Calculated data: change in volume per atom and distance to the site's neighbours of 7 point defects in crystals that contain gallium. Method: PET-OMAD-S+D3(BJ). Program: UPET.

\begin{tabular}{lrrrr}
\hline
crystal & crystal structure & defect & change in volume (\%) & mean distance to neighbours (Å) \\
\hline
GaAgTe2 & I-42d & In-doped, cell of 32 atoms & 1.3 & 2.76 \\
Al5GaSb6 & Cm & 5.56\% Te & 0.1 & 2.71 \\
Ga3In2As4P & I-4m2 & 25\% Se & 2.4 & 2.60 \\
AlGa2SbAs2 & P3m1 & 5.56\% Zn & -0.2 & 2.49 \\
GaIn2As3 & I-4m2 & P-doped, cell of 30 atoms & -0.8 & 2.45 \\
GaAs & zinc blende & 25\% Si & -0.6 & 2.38 \\
YGa3N4 & P3m1 & Si-doped, cell of 32 atoms & -1.2 & 1.81 \\
\hline
\end{tabular}

The distance to the site's neighbours follows the change in volume per atom in most cases. A larger change in volume per atom tends to mean a larger distance to the site's neighbours. Ga3In2As4P with 25% Se goes against this: its change in volume per atom is larger than that of In-doped GaAgTe2 (2.4 % against 1.3 %), yet its distance to the site's neighbours is smaller (2.60 Å against 2.76 Å).